## Densities of states near the Fermi level in crystals of space group I4/mcm, calculated values

Calculated data: densities of states near the Fermi level of 9 crystals of space group I4/mcm. Method: LDA (VWN). Program: FLEUR. Relaxation of the structures was done earlier, with PBEsol. Mean atomic mass comes from the formula alone, not from the calculations.

<table>
<tr><th>crystal</th><th>mean atomic mass (u)</th><th>DOS within 0.2 eV of the Fermi level (states/eV per atom)</th></tr>
<tr><td>CuRh2</td><td>89.79</td><td>2.115</td></tr>
<tr><td>CuIr2</td><td>149.33</td><td>1.400</td></tr>
<tr><td>ZnSnTe2</td><td>109.82</td><td>0.454</td></tr>
<tr><td>Ta2Ni</td><td>140.20</td><td>1.004</td></tr>
<tr><td>ZnPbTe2</td><td>131.94</td><td>0.506</td></tr>
<tr><td>MnSn2</td><td>97.45</td><td>0.606</td></tr>
<tr><td>Zr2Ni</td><td>80.38</td><td>1.030</td></tr>
<tr><td>Ta2Co</td><td>140.28</td><td>0.827</td></tr>
<tr><td>Ni2B</td><td>42.73</td><td>0.599</td></tr>
</table>

CuRh2 has the highest density of states near the Fermi level in the table, 2.115 states/eV per atom. ZnSnTe2 has the lowest density of states near the Fermi level, 0.454 states/eV per atom. No clear trend connects mean atomic mass with density of states near the Fermi level for these crystals.